For 7 films with (001) faces that contain sulfur, the electron affinity, mean nearest-neighbour distance, band gap and ionisation energy were calculated in GPAW at the PBEsol level and are listed in the table.

| crystal | crystal structure | film | electron affinity (eV) | mean nearest-neighbour distance (Å) | band gap (eV) | ionisation energy (eV) |
|---|---|---|---|---|---|---|
| Sr3Zn2S5(001) | – | 15 Å, Zn at the surface | 6.2 | 2.6589 | 0.28 | 6.5 |
| RhSbS(001) | P2_13 | 6.0 Å | 4.5 | 2.3720 | 0.30 | 4.8 |
| MgCdS2(001) | – | 10 Å, Cd at the surface | 4.6 | 2.6159 | 0.33 | 4.9 |
| TaCuS3(001) | Pnma | 11.7 Å | 5.2 | 2.2638 | 0.35 | 5.5 |
| PdSeS(001) | P2_1/c | 5.8 Å | 4.7 | 2.2676 | 0.59 | 5.3 |
| Sr3Pb2S5(001) | – | 15 Å, Pb at the surface | 3.4 | 2.8642 | 1.23 | 4.7 |
| CaS(001) | rock salt | 8.5 Å | 2.5 | 2.7888 | 2.39 | 4.8 |

There is a general tendency for the ionisation energy to be higher in crystals where the electron affinity is larger. Compare Sr3Pb2S5(001) and CaS(001): the electron affinity of Sr3Pb2S5(001) is larger (3.4 eV against 2.5 eV), while its ionisation energy of 4.7 eV is lower than the 4.8 eV of CaS(001).